Minimum direct gap, ionisation energy and electron affinity of films that contain lithium

Calculations with TPSS in VASP 6.6.1 provided the minimum direct gap, ionisation energy and electron affinity of the 9 films that contain lithium in the table. The calculations used crystal structures that had been relaxed with PBE.

| crystal | crystal structure | film | minimum direct gap (eV) | ionisation energy (eV) | electron affinity (eV) |
|---|---|---|---|---|---|
| Li3As(110) | Fm-3m | 19.5 Å | 1.3 | 3.96 | 2.634 |
| Li3PSe4(100) | I-42m | 14.9 Å | 1.6 | 5.41 | 3.945 |
| LiBiO3(11-20) | R-3c | 8.2 Å | 0.3 | 7.26 | 6.987 |
| LiI(10-10) | wurtzite | 4.0 Å | 5.1 | 6.70 | 1.605 |
| Li3Sb(110) | Fm-3m | 18.5 Å | 1.0 | 3.92 | 2.931 |
| LiAlO2(11-20) | R-3m | 12.7 Å | 3.8 | 5.86 | 2.076 |
| LiTaO3(11-20) | R3c | 10.4 Å | 3.6 | 6.66 | 3.112 |
| Li2S(111) | antifluorite | 13.2 Å | 3.8 | 4.69 | 0.963 |
| Li2BrCl(110) | P4/mmm | 16.0 Å | 5.6 | 6.95 | 1.333 |

For most pairs of crystals in the table, the one with the larger minimum direct gap has the smaller electron affinity. Li3PSe4(100) and Li3Sb(110) do not follow this trend. Li3PSe4(100) has the larger minimum direct gap (1.6 eV against 1.0 eV), but its electron affinity is larger (3.945 eV against 2.931 eV). Among the listed crystals, the minimum direct gap is largest for Li2BrCl(110) (5.6 eV) and smallest for LiBiO3(11-20) (0.3 eV).